### Crystals of space group R-3: density, maximum atomic spin moment, effective hole mass and mean nearest-neighbour distance

Density, maximum atomic spin moment, effective hole mass and mean nearest-neighbour distance, calculated with PBEsol in VASP, for 6 crystals of space group R-3. Values are below.

| crystal | density (g/cm³) | max. spin moment of an atom (μB) | hole mass (mₑ) | mean nearest-neighbour distance (Å) |
|---|---|---|---|---|
| TiMnB2O6 | 3.9 | 4.383 | 1.1 | 1.52 |
| LiLa2FeO6 | 6.6 | 2.280 | 1.2 | 1.97 |
| Mn3WO6 | 6.4 | 4.363 | 2.0 | 1.97 |
| La2MnCdO6 | 7.1 | 2.690 | 2.8 | 2.03 |
| CaMnO3 | 4.2 | 2.623 | 3.6 | 1.97 |
| BaV2Ni2O8 | 5.1 | 1.336 | 3.7 | 1.85 |

Most crystals here follow one pattern. The larger the maximum atomic spin moment, the smaller the effective hole mass. A few break it. La2MnCdO6 is an exception with respect to LiLa2FeO6. Its maximum atomic spin moment is larger (2.690 μB against 2.280 μB), but its effective hole mass is larger (2.8 mₑ against 1.2 mₑ).